# Values of change in volume per atom and distance to the site's neighbours across point defects in crystals that contain sulfur

For 12 point defects in crystals that contain sulfur, the change in volume per atom and distance to the site's neighbours were calculated with MACE-MPA-0+D3(BJ) using MACE 0.3.16 and are given below.

| crystal | crystal structure | defect | change in volume (%) | mean distance to neighbours (Å) |
|---|---|---|---|---|
| GaInSeS | R3m | I-doped, cell of 28 atoms | 0.10 | 2.805 |
| PtSnS4 | P3m1 | Se-doped, cell of 24 atoms | 1.02 | 2.503 |
| Mg6ZnS7 | R-3m | 16.7% Al | -0.30 | 2.501 |
| HfSnS4 | P3m1 | As-doped, cell of 24 atoms | 0.64 | 2.656 |
| ZnHgTeS | Pmm2 | Ga-doped, cell of 32 atoms | 0.63 | 2.519 |
| Zn2AlCuS4 | I-42m | Ti-doped, cell of 40 atoms | 0.18 | 2.293 |
| CsCSN | Pnma | Ga-doped, cell of 32 atoms | 2.22 | 1.769 |
| Mg2SeS | P3m1 | Bi-doped, cell of 32 atoms | 3.13 | 2.727 |
| ZnS | P6_3mc | 6.25% In | 1.43 | 2.469 |
| Cd3TeSeS | Cm | As-doped, cell of 24 atoms | -1.40 | 2.571 |
| WS2 | P6_3/mmc | Cd-doped, cell of 24 atoms | 2.90 | 2.575 |
| HgS | P3_221 | Bi-doped, cell of 24 atoms | 2.59 | 2.735 |

The data give no clear link between the distance to the site's neighbours and the change in volume per atom.